### Calculated maximum shift of a host atom and defect formation energy for copper interstitials

In this example, MACE and MACE-MPA-0+D3(BJ) were used to calculate the maximum shift of a host atom and defect formation energy for 9 copper interstitials, and the results are collected in the table below.

\begin{tabular}{lrrrr}
\hline
crystal & crystal structure & defect & max. shift of a host atom (Å) & defect formation energy (eV) \\
\hline
GaInO3 & Cm & Cu interstitial, cell of 31 atoms & 1.7 & 2.108 \\
CdO & wurtzite & Cu interstitial, cell of 37 atoms & 1.1 & 1.139 \\
Ge3N4 & P6\_3/m & Cu interstitial, cell of 29 atoms & 0.4 & 2.032 \\
HfSn2Se6 & C2/m & Cu interstitial, cell of 28 atoms & 0.3 & -0.080 \\
TaInO4 & P2/c & Cu interstitial, cell of 25 atoms & 0.2 & 3.107 \\
SiO2 & C2 & Cu interstitial, cell of 37 atoms & 0.2 & 2.289 \\
Al2GaAsP2 & P3m1 & Cu interstitial, cell of 25 atoms & 0.1 & 1.507 \\
Al2GaAs2P & Cm & Cu interstitial, cell of 37 atoms & 0.1 & 1.170 \\
In2SbAs & P3m1 & Cu interstitial, cell of 37 atoms & 0.1 & 1.306 \\
\hline
\end{tabular}

The highest defect formation energy belongs to the Cu interstitial in TaInO4, at 3.107 eV. At the other end sits the Cu interstitial in HfSn2Se6, whose defect formation energy of -0.080 eV is the lowest in the table. Comparing defect formation energy and maximum shift of a host atom in this table, no clear relation between the two appears. If we average separately, the 4 crystals that contain oxygen reach a mean defect formation energy of 2.161 eV, and the rest reach 1.187 eV. A note on the defects: they are neutral, and their energies are for atoms exchanged with the pure elements.